Crystals that contain carbon: elastic constant C44, maximum zone-centre phonon frequency without LO shift and bulk modulus

Each row of the table is one of 16 crystals that contain carbon. The columns give the elastic constant C44, maximum zone-centre phonon frequency without LO shift and bulk modulus. These are results of PET-OMat-S+D3(BJ) calculations in UPET 0.3.1.

| crystal | C44 (GPa) | max. phonon at Γ, no LO shift (cm⁻¹) | bulk modulus (GPa) |
|---|---|---|---|
| Si3C3N8 (R3) | 127 | 1656 | 224 |
| Si7SnC8 (P3m1) | 129 | 920 | 202 |
| Si7SnC8 (R3m) | 142 | 934 | 200 |
| TiSiC2 (R3m) | 26 | 757 | 181 |
| Hf2CN4 (P-3m1) | 16 | 2102 | 176 |
| HfSiC2 (P3m1) | 5 | 878 | 171 |
| Si3PbC4 (P3m1) | 98 | 902 | 170 |
| TiC (zinc blende) | 66 | 578 | 165 |
| SiSnC2 (P6_3mc) | 105 | 887 | 163 |
| SiSnC2 (P3m1) | 99 | 847 | 163 |
| TaInC2 (P6_3mc) | 32 | 831 | 150 |
| ZrC (zinc blende) | 56 | 532 | 141 |
| LiAlC (half-Heusler) | 117 | 602 | 141 |
| SnC (zinc blende) | 117 | 558 | 127 |
| LiGaC (half-Heusler) | 109 | 550 | 119 |
| LiInC (half-Heusler) | 56 | 392 | 91 |

Crystals with a higher maximum zone-centre phonon frequency without LO shift mostly have a higher bulk modulus as well. The tendency does not hold for SiSnC2 (P6_3mc) and TiSiC2. The maximum zone-centre phonon frequency without LO shift of SiSnC2 (P6_3mc) is 887 cm⁻¹, that of TiSiC2 is 757 cm⁻¹. The bulk modulus of SiSnC2 (P6_3mc) is 163 GPa, that of TiSiC2 is 181 GPa, so it is lower for SiSnC2 (P6_3mc).